## Data set of shear modulus, density, Poisson's ratio and bulk modulus for crystals that contain tantalum

The shear modulus, density, Poisson's ratio and bulk modulus given here for 10 crystals that contain tantalum were obtained by calculation, using SevenNet-l3i5 as implemented in SevenNet 0.13.0.

```
crystal,structure,shear modulus (GPa),density (g/cm³),Poisson's ratio,bulk modulus (GPa)
LaTaSiGeO8,I-4m2,30.91,6.02,0.40,151.5
TaNbP2,Pmma,39.80,8.66,0.39,160.4
TaNbP2,Imm2,98.47,8.69,0.29,202.8
TaNbSi3C5,P3m1,70.99,5.81,0.34,192.8
Ta2CoRu,P4/mmm,25.46,14.35,0.45,253.5
Sc2TaNbO8,C2,51.10,5.97,0.34,141.2
Hf2TaC3,P-3m1,168.17,13.14,0.24,265.8
TaNb2CN2,I4mm,107.26,10.09,0.33,276.9
TaAlO4,Pnc2,83.52,7.24,0.32,200.1
Hf2TiTaO8,P2/m,80.11,8.14,0.31,184.8
```

The Poisson's ratio ranges from 0.24 for Hf2TaC3 to 0.45 for Ta2CoRu. In most cases, a crystal whose Poisson's ratio is higher has a shear modulus that is lower, although there are exceptions. Compare TaNb2CN2 with Hf2TiTaO8. Although TaNb2CN2 has the higher Poisson's ratio (0.33, against 0.31 for Hf2TiTaO8), its shear modulus of 107.26 GPa is higher than the 80.11 GPa of Hf2TiTaO8. The 3 crystals that contain carbon have a mean Poisson's ratio of 0.30, and the others one of 0.36.